Listed below are 11 sheets that contain selenium, each with its density of states near the Fermi level and interlayer binding energy as calculated with PBE+D3(BJ) in GPAW.

```
crystal                           form  DOS within 0.2 eV of the Fermi level (states/eV per atom)  binding energy of the two layers (J/m²)
NiPtSe2        turned 180°, Se over Se                                                      0.514                                    0.690
TaSe2    turned 180°, Se over a hollow                                                      0.782                                    0.580
NbSe2          turned 180°, Se over Nb                                                      0.891                                    0.542
SnTeSe         turned 180°, Te over Sn                                                      0.330                                    0.388
TiSe2          turned 180°, Se over Se                                                      0.277                                    0.358
ZrTeSe         turned 180°, Se over Zr                                                      0.263                                    0.440
TiSeS              parallel, S over Ti                                                      0.248                                    0.439
HfTeSe         turned 180°, Te over Hf                                                      0.222                                    0.394
GeSe2    parallel, Se over a deeper Se                                                      0.254                                    0.387
Pt2TeSe           parallel, Se over Te                                                      0.507                                    0.626
InAuSe2        turned 180°, Au over Se                                                      0.154                                    0.354
```

Across the table, the density of states near the Fermi level is highest for NbSe2 (0.891 states/eV per atom) and lowest for InAuSe2 (0.154 states/eV per atom). Broadly, the density of states near the Fermi level and the interlayer binding energy move in the same direction: the higher the one, the higher the other, with some exceptions. For TiSe2, the density of states near the Fermi level of 0.277 states/eV per atom exceeds the 0.248 states/eV per atom of TiSeS, yet its interlayer binding energy is lower, 0.358 J/m² against 0.439 J/m², contrary to the trend.